For 8 films that contain lanthanum, the table gives the density of states near the Fermi level and work function. The calculations used vdW-DF-cx as implemented in SIESTA. The structures used here had been relaxed with PBEsol.

| crystal | crystal structure | film | DOS within 0.2 eV of the Fermi level (states/eV per atom) | work function (eV) |
|---|---|---|---|---|
| BaLa2Si3(100) | – | 7 Å, La at the surface | 1.134 | 3.0 |
| La5Zn2Al3Ge5(110) | – | 8 Å, Zn at the surface | 0.565 | 3.0 |
| LaBi2(110) | Cmce | 9.2 Å | 0.713 | 3.1 |
| La5Al3Ga2Ge5(110) | – | 8 Å, Ga at the surface | 0.470 | 3.3 |
| LaAlGe(110) | – | 8 Å, Al at the surface | 0.500 | 3.3 |
| La5Al3In2Ge5(110) | – | 8 Å, In at the surface | 0.501 | 3.4 |
| LaAl3Au(100) | I4mm | 8.7 Å | 0.640 | 3.8 |
| LaRu2P2(101) | I4/mmm | 3.8 Å | 1.013 | 4.3 |

In this set, the density of states near the Fermi level does not follow the work function in any clear way.